### Computed effective electron mass, density and volume per atom for crystals that contain oxygen

Listed here are 14 crystals that contain oxygen together with their effective electron mass, density and volume per atom, which were computed with PBE using VASP.

```json
[
  {"crystal": "Al2O3 (R-3c)", "electron mass (mₑ)": 0.37, "density (g/cm³)": 3.868, "volume per atom (Å³)": 8.755},
  {"crystal": "Al2In2SiO8 (C2/m)", "electron mass (mₑ)": 0.32, "density (g/cm³)": 4.978, "volume per atom (Å³)": 11.281},
  {"crystal": "ScInO3 (R-3c)", "electron mass (mₑ)": 0.34, "density (g/cm³)": 5.416, "volume per atom (Å³)": 12.740},
  {"crystal": "Hf2SiGeO8 (Imm2)", "electron mass (mₑ)": 0.40, "density (g/cm³)": 7.471, "volume per atom (Å³)": 10.848},
  {"crystal": "LiTaNbAgO6 (C2)", "electron mass (mₑ)": 1.20, "density (g/cm³)": 5.976, "volume per atom (Å³)": 13.467},
  {"crystal": "Ga4GeO8 (C2/m)", "electron mass (mₑ)": 0.25, "density (g/cm³)": 5.393, "volume per atom (Å³)": 11.358},
  {"crystal": "LiPC2O6 (R32)", "electron mass (mₑ)": 2.10, "density (g/cm³)": 2.557, "volume per atom (Å³)": 10.257},
  {"crystal": "Al2GaIn3Cu6O12 (P-31m)", "electron mass (mₑ)": 0.49, "density (g/cm³)": 5.795, "volume per atom (Å³)": 12.434},
  {"crystal": "Si3SnO8 (P2/m)", "electron mass (mₑ)": 0.39, "density (g/cm³)": 5.035, "volume per atom (Å³)": 9.095},
  {"crystal": "Mn2CdO4 (Fddd)", "electron mass (mₑ)": 0.93, "density (g/cm³)": 5.499, "volume per atom (Å³)": 12.350},
  {"crystal": "YSc2BiO6 (P-3m1)", "electron mass (mₑ)": 0.48, "density (g/cm³)": 5.591, "volume per atom (Å³)": 14.368},
  {"crystal": "Ca3ZnO4 (P-6m2)", "electron mass (mₑ)": 0.40, "density (g/cm³)": 3.309, "volume per atom (Å³)": 15.658},
  {"crystal": "Al3BiAs2O12 (C2)", "electron mass (mₑ)": 1.31, "density (g/cm³)": 3.809, "volume per atom (Å³)": 15.300},
  {"crystal": "HfSi2SnO8 (P-4)", "electron mass (mₑ)": 0.91, "density (g/cm³)": 3.268, "volume per atom (Å³)": 20.384}
]
```

Among the entries, Hf2SiGeO8 has the highest density at 7.471 g/cm³, while LiPC2O6 has the lowest, at 2.557 g/cm³. The values give no clear sign that the effective electron mass depends on the density here. Although the density of Al2O3 (3.868 g/cm³) is almost equal to that of Al3BiAs2O12 (3.809 g/cm³), their effective electron masses differ markedly, at 0.37 mₑ and 1.31 mₑ.